# Density of states near the Fermi level, change in volume per atom and distance to the site's neighbours of point defects in crystals that contain carbon

Below are density of states near the Fermi level, change in volume per atom and distance to the site's neighbours of 16 point defects in crystals that contain carbon, calculated with PBEsol using VASP 6.6.1.

| crystal | crystal structure | defect | DOS within 0.4 eV of the Fermi level (states/eV per atom) | change in volume (%) | mean distance to neighbours (Å) |
|---|---|---|---|---|---|
| In2TeC | R3m | 25% Zn | 0.3 | -6.53 | 2.20 |
| Hf2HC | R-3m | O-doped, cell of 28 atoms | 0.4 | -1.03 | 2.24 |
| ZrHfAl4C5 | R3m | 6.67% N | 0.1 | -0.86 | 2.05 |
| Sc3AlC | Pm-3m | 25% Ga | 0.4 | -0.58 | 3.15 |
| ZrWC2 | R-3m | Hf-doped, cell of 28 atoms | 0.3 | -0.28 | 2.28 |
| Zr5CN4 | R-3m | 5% Hf | 0.3 | -0.21 | 2.28 |
| Si5C | I-4m2 | N-doped, cell of 30 atoms | 0.1 | -0.18 | 2.05 |
| Si3GeC2 | I-4m2 | N-doped, cell of 30 atoms | 0.2 | -0.15 | 1.94 |
| Ti2TaAlC2 | P6_3mc | 25% Nb | 0.3 | 0.09 | 2.13 |
| HfTiCN | R3m | 12.5% Zr | 0.3 | 0.22 | 2.24 |
| Hf2CN | R-3m | 6.25% Zr | 0.2 | 0.26 | 2.30 |
| TiTa2NbC4 | Cmmm | 12.5% B | 0.3 | 1.10 | 2.23 |
| Ta2Si3C5 | R3m | 11.1% Ga | 0.3 | 1.12 | 2.06 |
| Si2GeC | Cm | 16.7% Ga | 0.1 | 1.24 | 2.01 |
| Ti2GaC | P6_3/mmc | 25% B | 0.5 | 1.76 | 2.15 |
| Si3Ge2SnC2 | Pm | 12.5% P | 0.1 | 3.44 | 2.38 |

Change in volume per atom does not follow density of states near the Fermi level in any clear way here. Split by whether they contain germanium, the crystals differ in mean change in volume per atom: 1.51 % for those 3, -0.39 % for the others. Si3Ge2SnC2 with 12.5% P and In2TeC with 25% Zn mark the two ends of the range in change in volume per atom, with 3.44 % and -6.53 %.